The table below lists volume per atom and density for 15 crystals of two elements, calculated with rSCAN in VASP. Mean atomic mass is taken from the formula and is not an output of the calculations.

| crystal | structure | volume per atom (Å³) | mean atomic mass (u) | density (g/cm³) |
|---|---|---|---|---|
| HfAg | P4/nmm | 19.2 | 143.18 | 12.39 |
| Ag3Pt | P2/m | 16.7 | 129.67 | 12.86 |
| HgS | P6_3mc | 26.2 | 116.33 | 7.38 |
| OsAs2 | Pnnm | 17.1 | 113.36 | 11.02 |
| Ge3Sn | P-4m2 | 25.9 | 84.15 | 5.39 |
| Mo2As3 | C2/m | 17.4 | 83.33 | 7.95 |
| YZn | CsCl type | 22.6 | 77.14 | 5.66 |
| HfO2 | Pnma | 9.7 | 70.16 | 11.96 |
| Mg3Sb2 | P-3m1 | 26.2 | 63.29 | 4.01 |
| ZrSi | Cmmm | 18.2 | 59.65 | 5.43 |
| V3Ge | Pm-3n | 13.3 | 56.36 | 7.06 |
| ReB3 | R-3m | 9.1 | 54.66 | 10.00 |
| Si7Ge | Pmm2 | 20.4 | 33.65 | 2.74 |
| TiO2 | P3_121 | 19.7 | 26.62 | 2.24 |
| KH | rock salt | 22.5 | 20.05 | 1.48 |

Mean atomic mass generally follows density: crystals whose density is higher mostly have a higher mean atomic mass. Compare ReB3 and Ge3Sn: ReB3 has the higher density (10.00 g/cm³, 5.39 g/cm³), yet its mean atomic mass of 54.66 u is lower than that of Ge3Sn, 84.15 u. Density is mean atomic mass over volume per atom. For Ge3Sn the mean atomic mass is higher than for ReB3, but the volume per atom is larger as well, 25.9 Å³ against 9.1 Å³. That makes Ge3Sn the less dense of the two.